# Calculated minimum direct gaps of crystals that contain germanium

Below are the minimum direct gaps of 15 crystals that contain germanium. They come from rev-vdW-DF2 calculations in Quantum ESPRESSO 7.5. The mean atomic mass is not a calculated result. It follows from the formula.

```
crystal     structure  minimum direct gap (eV)  mean atomic mass (u)
MgGe3O4          Amm2                      1.8                 38.27
Ge2NF          Pmn2_1                      0.9                 44.57
ScGeSbS4          R3m                      0.4                 52.51
CdGeO2         P4/nmm                      1.8                 54.26
MgGeSn4O6        P4mm                      1.1                 55.65
GeSnO2           Pmm2                      0.8                 55.83
GeSn3S8          P2/m                      0.9                 57.10
GeSn2Se3S3         Cm                      0.5                 71.46
Ge3PbSe2S2       Imm2                      0.4                 80.89
GeIBr            P3m1                      2.1                 93.14
Zn2GeTe3         P3m1                      1.0                 97.70
Ge3I4Br2        P-3m1                      1.2                 98.37
GeI2             R-3m                      2.0                108.81
GePbI2Br2        R-3m                      1.4                115.57
Ge2Bi2Te5         R3m                      0.4                133.47
```

No clear trend connects the minimum direct gap with the mean atomic mass in this set. On average, the minimum direct gap is 0.6 eV for the 4 crystals that contain sulfur. For the rest, it is 1.3 eV.